Band gaps of crystals that contain gallium

We calculated the band gaps of 11 crystals that contain gallium. The method was r2SCAN, and the runs were done in VASP 6.6.1. The atoms were not relaxed in these runs. That step had been done before, with PBEsol. Keep in mind that the mean atomic mass is not computed. It is fixed by the formula.

| crystal | structure | band gap (eV) | mean atomic mass (u) |
|---|---|---|---|
| AlGa3In2As6 | C222 | 0.77 | 76 |
| ScTiGa2 | Pmm2 | 0.00 | 58 |
| AlGaIn2S6 | P-6m2 | 0.86 | 52 |
| ScAl2GaN4 | P4mm | 1.17 | 28 |
| Al2GaN3 | Pm | 3.72 | 28 |
| Al5Ga3In2Sb10 | Pm | 0.54 | 90 |
| AlGaB2Sb4 | Pmm2 | 0.00 | 76 |
| Sc2GaN3 | Immm | 1.28 | 34 |
| Al2Ga2AsN3 | Pm | 0.00 | 39 |
| LuYGa2In4 | Pmm2 | 0.00 | 108 |
| AlGa4AsP4 | Imm2 | 1.76 | 50 |

The band gap and the mean atomic mass tend to go opposite ways. A larger band gap usually comes with a lower mean atomic mass. There can be exceptions. AlGa3In2As6 and Al2Ga2AsN3 break the pattern. The band gap of AlGa3In2As6 is larger: 0.77 eV against 0.00 eV. But its mean atomic mass is higher: 76 u against 39 u. Look at the 4 crystals that contain nitrogen. On average their band gap is 1.54 eV. For the rest it is 0.56 eV.